**Table of elastic constant C33, formation energy, minimum optical phonon frequency and mean nearest-neighbour distance for crystals that contain aluminium**

The following elastic constant C33, formation energy, minimum optical phonon frequency and mean nearest-neighbour distance of 13 crystals that contain aluminium were calculated with UPET at the PET-OMAD-S level.

```
crystal	structure	C33 (GPa)	formation energy (eV/atom)	min. optical phonon at Γ (cm⁻¹)	mean nearest-neighbour distance (Å)
AlBPN	R3m	386	-0.8120	187	1.7646
NbAl2Ru3	P4/mmm	385	-0.6017	112	2.6150
AlN	wurtzite	362	-1.4941	224	1.8918
AlW4C3	P6_3/mmc	352	0.0915	32	2.2078
AlCuPt2	P4/mmm	259	-0.7088	98	2.6367
ScAl2In3N6	P3m1	259	-0.7038	51	2.0083
VAl3	I4/mmm	248	-0.2685	228	2.6399
ZnAl4Pt	I422	185	-0.3612	89	2.6046
GaAlAs2	P3m1	142	-0.3650	56	2.4538
Al2SbP	R-3m	120	-0.1712	108	2.6041
AlIn3P4	P-4m2	96	-0.2839	60	2.4822
Al2In	P-3m1	88	0.1029	13	2.8833
Al2In	I4/mmm	66	0.1262	35	2.8870
```

The formation energy of Al2In (I4/mmm), 0.1262 eV/atom, is the highest formation energy listed, while that of AlN, -1.4941 eV/atom, is the lowest formation energy. Crystals with a higher elastic constant C33 mostly have a lower formation energy, though not without exception.

AlW4C3 and GaAlAs2 go against this tendency: AlW4C3 has the higher elastic constant C33 (352 GPa against 142 GPa), yet its formation energy is higher (0.0915 eV/atom against -0.3650 eV/atom). The mean formation energy is -1.0033 eV/atom for the 3 crystals that contain nitrogen and -0.2440 eV/atom for all others.